### Table of density and mean nearest-neighbour distance for crystals of space group I4/m

Calculations with HSE06 in VASP give the density and mean nearest-neighbour distance of the 7 crystals of space group I4/m shown in the table.

| crystal | density (g/cm³) | mean nearest-neighbour distance (Å) |
|---|---|---|
| Mg5TeS4 | 3.26 | 2.54 |
| Ca5TeSe4 | 3.88 | 2.95 |
| Sr2HfTiO6 | 6.51 | 2.10 |
| Sr2ZrHfO6 | 6.55 | 2.18 |
| In2TeS4 | 4.21 | 2.52 |
| In6Te2SeS12 | 4.19 | 2.51 |
| In2SeS4 | 4.12 | 2.50 |

In general, the larger the mean nearest-neighbour distance, the lower the density, although the trend is not strict. An exception: In2TeS4 has a larger mean nearest-neighbour distance than In2SeS4 (2.52 Å and 2.50 Å), but the density of In2TeS4, 4.21 g/cm³, is higher than that of In2SeS4, 4.12 g/cm³.